Defect formation energy, maximum gap near the Fermi level and maximum shift of a host atom of copper interstitials

Each row gives the defect formation energy, maximum gap near the Fermi level and maximum shift of a host atom of one of 9 copper interstitials, as calculated with PBEsol in VASP 6.6.1.

| crystal | crystal structure | defect | defect formation energy (eV) | max. gap near the Fermi level (eV) | max. shift of a host atom (Å) |
|---|---|---|---|---|---|
| Hf3Si3N8 | R3 | Cu interstitial, cell of 29 atoms | 3.3 | 2.443 | 0.2 |
| CuScO2 | R-3m | Cu interstitial, cell of 29 atoms | 3.0 | 1.743 | 0.4 |
| LiYS2 | R-3m | Cu interstitial, cell of 29 atoms | 1.3 | 1.564 | 0.4 |
| Al2GaInN4 | Pm | Cu interstitial, cell of 33 atoms | 4.6 | 1.547 | 0.2 |
| SiO2 | C222_1 | Cu interstitial, cell of 37 atoms | 3.9 | 1.538 | 1.0 |
| AlGaIn2O6 | P-6m2 | Cu interstitial, cell of 31 atoms | 3.9 | 0.968 | 1.2 |
| SiPb6O8 | P6_3mc | Cu interstitial, cell of 31 atoms | 1.6 | 0.911 | 0.5 |
| Cd2SeS | P3m1 | Cu interstitial, cell of 37 atoms | 1.7 | 0.450 | 0.5 |
| Ga7SbAs2P4 | Cm | Cu interstitial, cell of 29 atoms | 1.8 | 0.270 | 0.1 |

Maximum shift of a host atom ranges from 0.1 Å for the Cu interstitial in Ga7SbAs2P4 to 1.2 Å for the Cu interstitial in AlGaIn2O6. Maximum gap near the Fermi level does not follow maximum shift of a host atom in any clear way across these crystals. The defects are neutral, and their energies refer to atoms exchanged with the pure elements.